# Crystals that contain lithium: band gaps

Here are 10 crystals that contain lithium with their band gaps. The values were calculated with HSE06, using Quantum ESPRESSO 7.5. The structures were not relaxed with the same method. That step had been done with PBEsol beforehand. The mean atomic mass is fixed by the formula, so it is not something the calculations produced.

<table>
<tr><th>crystal</th><th>band gap (eV)</th><th>mean atomic mass (u)</th></tr>
<tr><td>LiC (Immm)</td><td>4.589</td><td>9.5</td></tr>
<tr><td>Li2NiH4 (I4/mmm)</td><td>1.889</td><td>10.9</td></tr>
<tr><td>NaLiS2 (P3m1)</td><td>2.293</td><td>23.5</td></tr>
<tr><td>LiNbO3 (R3c)</td><td>4.941</td><td>29.6</td></tr>
<tr><td>LiNbCl6 (R-3)</td><td>3.163</td><td>39.1</td></tr>
<tr><td>LiBr (rock salt)</td><td>6.346</td><td>43.4</td></tr>
<tr><td>LiTaO3 (P4/mbm)</td><td>3.910</td><td>47.2</td></tr>
<tr><td>KLiTa2O6 (C2)</td><td>5.913</td><td>50.4</td></tr>
<tr><td>CsLiCl2 (P4/nmm)</td><td>6.537</td><td>52.7</td></tr>
<tr><td>Cs2LiLaCl6 (Fm-3m)</td><td>6.350</td><td>62.4</td></tr>
</table>

CsLiCl2 has the largest band gap in the table, at 6.537 eV. The smallest band gap belongs to Li2NiH4, at 1.889 eV. There is a tendency for a larger band gap to go with a higher mean atomic mass. It is a tendency, not a strict rule. Compare LiC with NaLiS2: the band gap is 4.589 eV for LiC and 2.293 eV for NaLiS2, so LiC has the larger band gap. Even so, its mean atomic mass of 9.5 u is lower than the 23.5 u of NaLiS2.